**Band gaps in crystals that contain chlorine**

The following table contains calculated band gaps for 12 crystals that contain chlorine. The calculations used PBE as implemented in CP2K 2026.2. The structures used here had been relaxed previously with a separate method, PBE+D3(BJ). The column of mean atomic mass depends only on the formula of each crystal, not on the calculations.

\begin{tabular}{lrrr}
\hline
crystal & structure & band gap (eV) & mean atomic mass (u) \\
\hline
NaNbCl6 & P2\_1/c & 2.200 & 41.1 \\
NbSbCl8 & P2 & 1.470 & 49.8 \\
TaAlCl8 & P2 & 2.646 & 49.2 \\
ScTaSb2Cl2 & P2/m & 0.000 & 90.1 \\
ZrCl3 & P6\_3/mcm & 0.000 & 49.4 \\
LaVAs2Cl2 & Pm & 0.329 & 68.4 \\
ZrHfCl8 & P2 & 3.576 & 55.3 \\
NbSbCl8 & Cmmm & 0.819 & 49.8 \\
Ba2GaAuCl8 & P4mm & 0.000 & 68.7 \\
LiNbNCl & P-6m2 & 0.000 & 37.3 \\
TaNbBr5Cl3 & P1 & 0.869 & 78.0 \\
Ta2Br5Cl3 & Cm & 0.954 & 86.8 \\
\hline
\end{tabular}

TaAlCl8 and NbSbCl8 (Cmmm) have nearly the same mean atomic mass (49.2 u and 49.8 u) but clearly different values of band gap (2.646 eV and 0.819 eV). The values show no systematic dependence of the band gap on the mean atomic mass.